The table lists the calculated lattice parameters a of 8 crystals of the CsCl type, obtained with PBE in VASP 6.6.1. Unlike the other columns, the mean atomic mass follows directly from the formula.

```
crystal  a (Å)  mean atomic mass (u)
WP       3.018                   107
MnCl     3.211                    45
CdOs     3.234                   151
InRh     3.237                   109
OsSb     3.292                   156
ZnSe     3.340                    72
CdS      3.406                    72
BaSc     4.264                    91
```

For these crystals, mean atomic mass and lattice parameter a are not clearly related. Among these crystals, BaSc has the largest lattice parameter a, at 4.264 Å, and WP the smallest lattice parameter a, at 3.018 Å.